Calculations with MACE-MPA-0 in MACE provided the minimum optical phonon frequency, maximum zone-centre phonon frequency without LO shift and mean nearest-neighbour distance of 15 crystals that contain tin, which are summarized in the table below.

| crystal | structure | min. optical phonon at Γ (cm⁻¹) | max. phonon at Γ, no LO shift (cm⁻¹) | mean nearest-neighbour distance (Å) |
|---|---|---|---|---|
| MgCuSn2H6 | Amm2 | -487 | 3439.1 | 1.611 |
| CdCu2SnO4 | C2/m | 66 | 586.2 | 1.940 |
| Si3Sn2C3 | P3m1 | 50 | 840.9 | 1.977 |
| Ti2Sn3O10 | P-42_1m | -101 | 732.6 | 2.010 |
| LaTaSn2O6 | C2/m | -78 | 739.2 | 2.101 |
| TiSnPbC | Pmm2 | 38 | 485.0 | 2.359 |
| Zn2SnS3 | P3m1 | 22 | 312.2 | 2.414 |
| Si3GeSn2 | Cm | 50 | 381.2 | 2.475 |
| Hf3SnS8 | P-4m2 | -33 | 319.6 | 2.518 |
| Pd4GeSn | P-6m2 | -48 | 210.4 | 2.659 |
| CuAuSn2 | Imm2 | 35 | 189.8 | 2.688 |
| AuPd2Sn | Heusler | 101 | 132.0 | 2.828 |
| Ag5PdSn2 | Pmm2 | 39 | 139.2 | 2.893 |
| Ge3Sn2Te4Se | R3m | 29 | 171.7 | 2.896 |
| Sn2Pb2Te3Se | Pmmm | -86 | 123.9 | 3.169 |

Among these crystals, Sn2Pb2Te3Se has the largest mean nearest-neighbour distance (3.169 Å), while MgCuSn2H6 has the smallest (1.611 Å). The maximum zone-centre phonon frequency without LO shift and the mean nearest-neighbour distance tend to move in opposite directions: a higher maximum zone-centre phonon frequency without LO shift usually comes with a smaller mean nearest-neighbour distance. Not every pair follows the rule. For LaTaSn2O6 the maximum zone-centre phonon frequency without LO shift is 739.2 cm⁻¹ and for CdCu2SnO4 it is 586.2 cm⁻¹, yet the mean nearest-neighbour distance of LaTaSn2O6 (2.101 Å) is larger than that of CdCu2SnO4 (1.940 Å). A further exception appears for Ge3Sn2Te4Se and AuPd2Sn. Here Ge3Sn2Te4Se has a higher maximum zone-centre phonon frequency without LO shift, 171.7 cm⁻¹ compared with 132.0 cm⁻¹, but a mean nearest-neighbour distance that is larger, 2.896 Å compared with 2.828 Å.

Imaginary phonon frequencies are reported here as negative values. If the table contains any, the structure in this form is not stable.